The table below gathers 9 crystals of three elements and gives their maximum zone-centre phonon frequency without LO shift, shear modulus, Poisson's ratio and volume per atom, all calculated with PET-OMat-S in UPET 0.3.1.

```
crystal,"max. phonon at Γ, no LO shift (cm⁻¹)",shear modulus (GPa),Poisson's ratio,volume per atom (Å³)
MnPtAs (half-Heusler),190.5,27.7,0.387,18.09
BaSrSn (half-Heusler),96.5,11.3,0.279,46.77
MgSnN2 (P-4m2),572.9,63.7,0.276,14.32
Al3In2Bi5 (R3m),270.7,16.6,0.288,36.20
Fe3RuSi4 (R3),457.1,117.7,0.263,11.62
Al3PN2 (I-4m2),618.4,74.0,0.275,13.42
Ni3Sn2Sb2 (C2/m),229.3,39.1,0.318,18.47
TiVO3 (cubic perovskite),584.0,56.1,0.363,11.47
Ti6CN5 (C2/m),671.9,166.4,0.244,9.72
```

At one end of the range stands MnPtAs, whose Poisson's ratio of 0.387 is the highest here. At the other end is Ti6CN5, with 0.244. There is a general trend linking the two properties. Crystals whose Poisson's ratio is higher mostly have a shear modulus that is lower. The trend does not always hold. TiVO3 has a higher Poisson's ratio than BaSrSn (0.363 against 0.279), yet its shear modulus is higher: 56.1 GPa compared with 11.3 GPa.